This table gives Debye temperature and heat capacity at 300 K for 16 crystals that contain gallium. None of these values are measured. They come from PBEsol calculations carried out in VASP 6.6.1.

| crystal | structure | elastic Debye temperature (K) | isobaric heat capacity at 300 K (J/(K·mol of atoms)) |
|---|---|---|---|
| Ga2HgSe4 | I-4 | 204.8 | 24 |
| GaAlAs2 | P-4m2 | 352.7 | 23 |
| GaIn3P4 | P-4m2 | 319.1 | 23 |
| Ga2PN | P-4m2 | 485.3 | 21 |
| GaInAs2 | R-3m | 233.2 | 26 |
| CaGaGeH | P3m1 | 395.7 | 20 |
| Ga3InAs4 | P-43m | 296.9 | 24 |
| Ga2O3 | C2/m | 533.1 | 19 |
| GaIn3As4 | P-43m | 252.1 | 24 |
| GaAl3N4 | Cm | 807.4 | 16 |
| GaAl3As4 | I-42m | 365.7 | 22 |
| Al2GaInP4 | P-42m | 417.2 | 22 |
| VGaFe2 | Heusler | 583.0 | 23 |
| GaInCu2Te4 | I-4 | 214.9 | 24 |
| GaB2SbAs2 | I-4m2 | 452.1 | 20 |
| BaGaSiH | P3m1 | 354.7 | 19 |

Of all the crystals listed, GaAl3N4 has the highest Debye temperature, at 807.4 K. The lowest value belongs to Ga2HgSe4, at 204.8 K. The heat capacity at 300 K and the Debye temperature tend to move in opposite directions here: a higher heat capacity at 300 K usually comes with a lower Debye temperature. Compare VGaFe2 with BaGaSiH. Although VGaFe2 has the higher heat capacity at 300 K (23 J/(K·mol of atoms) versus 19 J/(K·mol of atoms)), its Debye temperature of 583.0 K is higher than the 354.7 K of BaGaSiH.